We computed bulk modulus, shear modulus and mean nearest-neighbour distance with Stillinger-Weber in LAMMPS for 8 crystals of four elements, and the table gives the results. The mean atomic mass simply comes from the formula and is not an output of the calculations.

```
crystal,structure,mean atomic mass (u),bulk modulus (GPa),shear modulus (GPa),mean nearest-neighbour distance (Å)
Zn7HgTe2S6,P3m1,69,101.11,34.59,2.40
Zn5TeSeS3,C222_1,63,80.60,28.54,2.41
Zn3Cd2TeS4,Imm2,68,75.93,28.81,2.43
ZnCd3SeS3,R3m,72,64.84,38.41,2.46
Zn3Hg2Se4S,R3m,95,64.36,25.70,2.46
Zn3Cd2Te3Se2,Cm,96,57.16,25.58,2.56
Hg5TeSe3S,Imm2,140,51.31,17.76,2.63
Zn3Cd2Te4Se,R3m,101,49.98,21.79,2.64
```

The largest mean nearest-neighbour distance in the table belongs to Zn3Cd2Te4Se (2.64 Å), the smallest to Zn7HgTe2S6 (2.40 Å). For most of these crystals, a larger mean nearest-neighbour distance goes along with a lower bulk modulus.